The unnamed code was used with PBEsol to calculate the density and volume per atom of 9 crystals of space group P-3m1 that contain aluminium. The table gives the results.

| crystal | density (g/cm³) | volume per atom (Å³) |
|---|---|---|
| Al | 2.75 | 16.28 |
| Ti2Al | 4.20 | 16.19 |
| Al3Pt2 | 9.86 | 15.87 |
| Al3Pd2 | 6.18 | 15.78 |
| Al3Cu2 | 4.76 | 14.50 |
| Al3Ni2 | 4.88 | 13.49 |
| Al2O3 | 2.75 | 12.33 |
| MgAl2H8 | 1.06 | 12.25 |
| AlNi2 | 7.14 | 11.19 |

The volume per atom is largest for Al and smallest for AlNi2. The values are 16.28 Å³ and 11.19 Å³. The volume per atom and the density are not clearly related here. Mean atomic mass over volume per atom gives the density. The units are u and Å³. A factor of 1.6605 converts the result to g/cm³. With 15.87 Å³ and 15.78 Å³, the volume per atom of Al3Pt2 and Al3Pd2 is nearly the same. The density of Al3Pt2 is 9.86 g/cm³, that of Al3Pd2 is 6.18 g/cm³. The series Al3Ni2 13.49 Å³, Al3Pd2 15.78 Å³, Al3Pt2 15.87 Å³ replaces one element by the next one down its group. The volume per atom climbs with every replacement.